What follows are the calculated mean nearest-neighbour distance, density and minimum direct gap of 17 crystals that contain germanium. The method was r2SCAN+rVV10, and the program was VASP. The mean atomic mass needs no simulation. Each formula determines it.

| crystal | mean nearest-neighbour distance (Å) | mean atomic mass (u) | density (g/cm³) | minimum direct gap (eV) |
|---|---|---|---|---|
| Ru4Si3Ge (R3) | 2.396 | 70.15 | 8.766 | 0.37 |
| GeBi2Sb2I2 (R-3m) | 3.091 | 141.13 | 7.028 | 0.18 |
| TiNiGe (half-Heusler) | 2.430 | 59.73 | 6.738 | 1.60 |
| GaGeTe3 (P-31m) | 2.599 | 105.03 | 5.820 | 0.41 |
| GeSnSe4 (P-3m1) | 2.641 | 84.54 | 5.686 | 0.66 |
| GeSe (R3m) | 2.637 | 75.80 | 5.490 | 0.52 |
| GeBi2Sb2S7 (P3m1) | 2.713 | 79.88 | 5.471 | 0.74 |
| MgHfGe2O5 (P3m1) | 2.008 | 47.56 | 5.313 | 1.43 |
| GeSnO2 (Pmn2_1) | 2.002 | 55.83 | 5.290 | 2.30 |
| GeSnC2 (P-6m2) | 1.975 | 53.84 | 5.219 | 1.57 |
| GeC3 (Imm2) | 1.638 | 27.17 | 5.167 | 0.87 |
| GeSnTeSe (P-6m2) | 2.726 | 99.48 | 4.812 | 1.02 |
| SiGe3 (C2/m) | 2.410 | 61.49 | 4.647 | 0.27 |
| SiGe3 (P3m1) | 2.417 | 61.49 | 4.646 | 0.35 |
| Ge2Sb2S5 (P-3m1) | 2.671 | 61.01 | 4.576 | 0.55 |
| Ge2OF2 (C2/m) | 1.912 | 39.85 | 4.277 | 3.63 |
| Si3Ge (P-4m2) | 2.367 | 39.22 | 3.156 | 0.81 |

Look down the table, and a pattern appears. A larger mean nearest-neighbour distance generally goes with a higher mean atomic mass. TiNiGe and Ru4Si3Ge go against this tendency. TiNiGe has the larger mean nearest-neighbour distance, 2.430 Å against 2.396 Å. Yet its mean atomic mass is lower, 59.73 u against 70.15 u. The tendency also breaks down for GeBi2Sb2S7 and GaGeTe3. With 2.713 Å, GeBi2Sb2S7 has a larger mean nearest-neighbour distance than GaGeTe3, which has 2.599 Å. Even so, the mean atomic mass of GeBi2Sb2S7 is lower, at 79.88 u versus 105.03 u.